Crystals that contain antimony: calculated maximum atomic spin moment, volume per atom and formation energy

For 12 crystals that contain antimony, the maximum atomic spin moment, volume per atom and formation energy were calculated with PBE+U in VASP 6.6.1 and are given in the table. The mean atomic mass is fixed by the formula of each crystal.

| crystal | structure | max. spin moment of an atom (μB) | mean atomic mass (u) | volume per atom (Å³) | formation energy (eV/atom) |
|---|---|---|---|---|---|
| Li3Ni4SbO8 | C2/m | 1.8 | 31.6 | 9.6 | -1.721 |
| Fe7SbO12 | Cm | 4.3 | 35.2 | 10.9 | -1.594 |
| Co2RhSbO6 | R3 | 2.7 | 43.9 | 11.1 | -1.456 |
| Zn2CoSb2O8 | C2/c | 2.7 | 43.2 | 11.7 | -1.764 |
| Ba2CrSbO6 | Fm-3m | 2.9 | 54.4 | 13.6 | -2.635 |
| VSbO2F2 | C2/c | 1.9 | 40.4 | 14.0 | -2.573 |
| Ni3Sb4O6F6 | I-43m | 1.8 | 46.0 | 14.5 | -2.047 |
| EuNb2Sb2O9 | Cmc2_1 | 6.7 | 51.8 | 14.7 | -2.672 |
| NiSnSbF7 | Cmcm | 1.8 | 43.2 | 14.9 | -2.138 |
| Eu6Zn23Sb | Fm-3m | 6.7 | 84.6 | 20.1 | -0.222 |
| Eu2Zr2Si3Sb5 | P-4m2 | 6.8 | 98.3 | 24.6 | -0.458 |
| Gd5Ge2Sb2 | Cmce | 7.2 | 130.6 | 27.2 | -0.955 |

The 3 crystals that contain europium have a mean maximum atomic spin moment of 6.7 μB. The others have a mean maximum atomic spin moment of 3.0 μB. The mean atomic mass and the maximum atomic spin moment tend to rise together across the table. The tendency does not hold for Ni3Sb4O6F6 and Fe7SbO12. Although Ni3Sb4O6F6 has a higher mean atomic mass, 46.0 u against 35.2 u, its maximum atomic spin moment of 1.8 μB is smaller than the 4.3 μB of Fe7SbO12.